We calculate the minimum direct gaps of 6 crystals that contain lead with MN15-L in VASP 6.6.1 and collect the values in the table below. A relaxation with r2SCAN provides the crystal structures used here. We obtain the mean atomic mass from the formula, not from the calculations.

\begin{tabular}{lrr}
\hline
crystal & mean atomic mass (u) & minimum direct gap (eV) \\
\hline
BaPb3O4 (I4mm) & 102.87 & 2.54 \\
Ta2PbBi2O9 (I4/mmm) & 80.79 & 3.36 \\
PbTiO3 (cubic perovskite) & 60.61 & 2.24 \\
Mg2PbS3 (P-3m1) & 58.66 & 2.72 \\
BaGe2PbO6 (Fm-3m) & 58.58 & 0.69 \\
CaGe2PbO6 (Fm-3m) & 48.85 & 1.63 \\
\hline
\end{tabular}

Of all entries, Ta2PbBi2O9 reaches the largest minimum direct gap (3.36 eV), while BaGe2PbO6 stays at the smallest (0.69 eV). The table shows a tendency for the mean atomic mass to increase with the minimum direct gap. Compare Ta2PbBi2O9 with BaPb3O4: Ta2PbBi2O9 has the larger minimum direct gap (3.36 eV versus 2.54 eV) but the lower mean atomic mass (80.79 u versus 102.87 u).